## Crystals of three elements: calculated minimum optical phonon frequency, mean nearest-neighbour distance and maximum zone-centre phonon frequency without LO shift

For 9 crystals of three elements, the minimum optical phonon frequency, mean nearest-neighbour distance and maximum zone-centre phonon frequency without LO shift given below were obtained from r2SCAN calculations performed in the unnamed plane-wave code.

```
crystal               min. optical phonon at Γ (cm⁻¹)  mean nearest-neighbour distance (Å)  max. phonon at Γ, no LO shift (cm⁻¹)
TiGeO4 (I4_1/a)                                   138                               1.8065                                810.70
InAlN2 (Pmn2_1)                                   106                               1.9457                                736.67
Sr2MnO3 (Immm)                                    125                               2.1373                                534.59
CuPS (Pnma)                                        57                               2.1438                                476.88
RuWSi (half-Heusler)                              208                               2.5082                                314.55
VWSi4 (Cmmm)                                      186                               2.5660                                440.32
ThIr2Si2 (P4/nmm)                                  78                               2.5822                                434.07
LaGa3Rh (I4mm)                                     70                               2.6172                                229.21
NaInTe2 (I4/mcm)                                   35                               3.0105                                191.18
```

In most cases, the mean nearest-neighbour distance is smaller where the maximum zone-centre phonon frequency without LO shift is higher. VWSi4 and RuWSi run counter to this trend. The maximum zone-centre phonon frequency without LO shift is 440.32 cm⁻¹ for VWSi4 and 314.55 cm⁻¹ for RuWSi, whereas the mean nearest-neighbour distance is 2.5660 Å and 2.5082 Å, so that the mean nearest-neighbour distance of VWSi4 is larger despite its higher maximum zone-centre phonon frequency without LO shift. Among the entries, the largest mean nearest-neighbour distance belongs to NaInTe2, at 3.0105 Å, and the smallest to TiGeO4, at 1.8065 Å.